For 6 crystals of space group Cm, the table gives the band gap and maximum atomic spin moment as obtained from SCAN calculations carried out with VASP. The crystal structures used here had been relaxed beforehand with PBEsol. The column with the mean atomic mass is taken from the formula of each crystal rather than computed.

| crystal | mean atomic mass (u) | band gap (eV) | max. spin moment of an atom (μB) |
|---|---|---|---|
| MnCdS2 | 58 | 1.83 | 4.296 |
| ZnNiO2 | 39 | 0.00 | 1.490 |
| Al5Co4Au | 57 | 0.00 | 1.418 |
| ZnCoO2 | 39 | 0.26 | 2.525 |
| Li2Mn3Te4 | 77 | 0.17 | 4.405 |
| MnCdSeS | 70 | 0.89 | 4.426 |

The maximum atomic spin moment ranges from 1.418 μB for Al5Co4Au to 4.426 μB for MnCdSeS. On the whole, the maximum atomic spin moment is larger where the mean atomic mass is higher. An exception is found in Al5Co4Au and ZnCoO2, where the crystal with the higher mean atomic mass, Al5Co4Au (57 u against 39 u), has the smaller maximum atomic spin moment, 1.418 μB against 2.525 μB. Although the mean atomic mass is almost equal for MnCdS2 (58 u) and Al5Co4Au (57 u), the maximum atomic spin moment differs markedly, 4.296 μB against 1.418 μB.